### Exercise: maximum atomic spin moment, density of states near the Fermi level, work function and surface energy for a set of films that contain iron

For this exercise we take 10 films that contain iron and tabulate their maximum atomic spin moment, density of states near the Fermi level, work function and surface energy. Every value was calculated with PBEsol, using SIESTA 5.4.2.

```
crystal        crystal structure    film  max. spin moment of an atom (μB)  DOS within 0.2 eV of the Fermi level (states/eV per atom)  work function (eV)  surface energy (J/m²)
NbFeO4(010)                 Cmmm  10.1 Å                               4.0                                                      0.339                6.11                    0.5
Sr3Fe2O5(010)               Immm   5.7 Å                               3.3                                                      0.408                2.14                    1.2
LaFeGe3(100)                I4mm   6.5 Å                               2.2                                                      0.772                3.81                    1.3
FeCo2Ge(110)             Heusler   8.0 Å                               3.0                                                      0.572                4.62                    2.1
Fe2CoNi(001)                Cmcm   8.1 Å                               2.9                                                      0.821                4.72                    2.6
FeNiCu(11-20)               P3m1   3.7 Å                               3.0                                                      0.821                4.00                    2.8
Fe2MoB4(001)                Immm  18.8 Å                               1.8                                                      0.504                4.38                    2.9
Fe3CoNi3(100)               Imm2   6.2 Å                               3.0                                                      1.159                3.93                    3.1
FeW3(110)                  Fm-3m   8.7 Å                               2.1                                                      1.011                4.62                    3.4
FeCoB2(100)               Pmn2_1   7.5 Å                               2.1                                                      0.612                5.01                    3.5
```

Crystals with a higher surface energy tend, on the whole, to have a smaller maximum atomic spin moment. This does not hold for every pair. Although the surface energy of FeNiCu(11-20) (2.8 J/m²) is higher than that of LaFeGe3(100) (1.3 J/m²), the maximum atomic spin moment of FeNiCu(11-20) is larger: 3.0 μB against 2.2 μB.